The following table contains calculated values: the minimum direct gaps of 10 crystals of three elements, obtained with optB88-vdW in VASP. The crystal structures had been relaxed with PBE before these calculations. The mean atomic mass follows from the formula and is therefore not a calculated result.

| crystal | structure | mean atomic mass (u) | minimum direct gap (eV) |
|---|---|---|---|
| Ti3GeO8 | Cmmm | 28.7 | 1.5 |
| Al5AgS8 | F-43m | 35.7 | 1.4 |
| Al3AsP2 | I-4m2 | 36.3 | 2.0 |
| Li2HfN2 | P-3m1 | 44.1 | 2.7 |
| TiWO5 | Pmm2 | 44.5 | 0.5 |
| BiVO4 | Pbcn | 54.0 | 2.6 |
| Hf2GeO6 | C222 | 58.4 | 4.3 |
| TaBiO4 | Pbcn | 75.7 | 3.1 |
| NaAu3S2 | C2/m | 113.0 | 1.1 |
| RbAu3S2 | C2/m | 123.4 | 1.3 |

Of the crystals listed, Hf2GeO6 has the largest minimum direct gap, 4.3 eV, and TiWO5 the smallest, 0.5 eV. For this set, the minimum direct gap and the mean atomic mass appear to be unrelated.